# A look at band gaps across crystals that contain tellurium

We calculated band gaps for 11 crystals that contain tellurium with vdW-DF, using SIESTA, and put the results in the table below. The atomic positions and cells were relaxed with PBEsol first. The mean atomic mass follows directly from the chemical formula, so no calculation was needed for it.

| crystal | structure | mean atomic mass (u) | band gap (eV) |
|---|---|---|---|
| Hg4Te2SeS | Cm | 146.1 | 1.1 |
| LaTe2 | Pma2 | 131.4 | 0.0 |
| GeSn3Te4 | R3m | 117.4 | 0.2 |
| GeSnTe2 | Pm | 111.6 | 0.1 |
| SrTe | rock salt | 107.6 | 2.1 |
| Ge2Sb2Te3Se2 | Cm | 103.3 | 0.0 |
| MgCd4Te3Se2 | I-4m2 | 101.5 | 1.0 |
| Zn5CdTe5Se | P3m1 | 96.4 | 0.7 |
| MnTe | NiAs type | 91.3 | 0.0 |
| MgZnTe2 | P3m1 | 86.2 | 1.6 |
| NaCuB2Te4 | I422 | 77.3 | 0.0 |

The mean atomic mass of Ge2Sb2Te3Se2 is 103.3 u, that of MgCd4Te3Se2 is 101.5 u, so hardly any difference. Their band gap, though, is 0.0 eV versus 1.0 eV. Sorting by mean atomic mass doesn't put band gap in any recognisable order here.